Calculated change in volume per atom, density of states near the Fermi level and substitution energy of point defects in crystals that contain aluminium

Here you find 10 point defects in crystals that contain aluminium with their change in volume per atom, density of states near the Fermi level and substitution energy, all calculated with HSE06 using the unnamed code.

| crystal | crystal structure | defect | change in volume (%) | DOS within 0.4 eV of the Fermi level (states/eV per atom) | substitution energy (eV) |
|---|---|---|---|---|---|
| Al2Pt | antifluorite | Zn-doped, cell of 24 atoms | 0.37 | 0.3 | 2.8 |
| Al2GaCo3 | P4/mmm | Hg-doped, cell of 24 atoms | 2.87 | 0.2 | 2.4 |
| AlRh | CsCl type | Co-doped, cell of 32 atoms | -0.81 | 0.2 | 2.0 |
| Al3Ni2 | P-3m1 | Pb-doped, cell of 30 atoms | 2.32 | 0.2 | 1.6 |
| AlCuPt2 | P4/mmm | Sn-doped, cell of 32 atoms | 1.69 | 0.2 | 1.6 |
| Ba3Al3Ga2 | P6_3/mmc | Li-doped, cell of 32 atoms | 0.97 | 0.4 | 1.3 |
| AlCo | CsCl type | Zn-doped, cell of 32 atoms | 0.20 | 0.1 | 1.1 |
| Ti3AlC | Pm-3m | Zr-doped, cell of 40 atoms | 1.24 | 0.5 | 0.5 |
| TiAl | P4/mmm | Ta-doped, cell of 32 atoms | 0.09 | 0.6 | 0.2 |
| TaAlCo2 | Heusler | Ir-doped, cell of 32 atoms | 1.32 | 0.2 | -1.2 |

Of all entries, Zn-doped Al2Pt has the highest substitution energy, at 2.8 eV, and Ir-doped TaAlCo2 the lowest, at -1.2 eV. Sorting the table by substitution energy does not bring the density of states near the Fermi level values into any recognizable order.

All defects here are neutral. Their energies refer to atoms exchanged with the pure elements.